The table below covers 11 crystals that contain lithium. Its columns give the band gap and net spin moment per atom. None of these values was measured. They come from HSEsol calculations in VASP. We did not relax the structures with the same method. That step was done with PBEsol. Mean atomic mass comes straight from the chemical formula, not from the calculations.

| crystal | band gap (eV) | mean atomic mass (u) | net moment per atom (μB) |
|---|---|---|---|
| Li2CoSnS4 (I-42m) | 2.391 | 39.97 | 0.000 |
| LiMnF3 (cubic perovskite) | 3.314 | 23.77 | 0.000 |
| LiCrS2 (C2/m) | 2.044 | 30.76 | 0.000 |
| CsLiMn3O6 (C2) | 2.855 | 36.42 | 0.273 |
| LiFeS2O8 (C2/m) | 3.038 | 21.24 | 0.417 |
| NaLiMn3O6 (C2) | 2.121 | 26.43 | 0.455 |
| Li2VSe2 (P-4m2) | 0.000 | 44.55 | 0.600 |
| Li2MnO2F (Cc) | 1.959 | 19.97 | 0.667 |
| LiCrPBr (P3m1) | 1.325 | 42.45 | 0.750 |
| LiCrS2 (P-3m1) | 2.319 | 30.76 | 0.750 |
| Li2CrSe2 (P-4m2) | 0.000 | 44.76 | 0.800 |

Among the crystals that contain manganese, 4 in all, the mean band gap is 2.562 eV. Among the others it is 1.588 eV. Crystals with a larger net spin moment per atom tend to have a smaller band gap. Compare LiFeS2O8 with LiCrS2 (C2/m). The net spin moment per atom is 0.417 μB for LiFeS2O8 and 0.000 μB for LiCrS2 (C2/m). By the tendency, you would expect the opposite of what we find: the band gap of LiFeS2O8 is larger, 3.038 eV against 2.044 eV. Compare LiCrS2 (P-3m1) with Li2VSe2 as well. For LiCrS2 (P-3m1), the net spin moment per atom is larger: 0.750 μB against 0.600 μB. The band gap of LiCrS2 (P-3m1) is larger all the same, with 2.319 eV against 0.000 eV.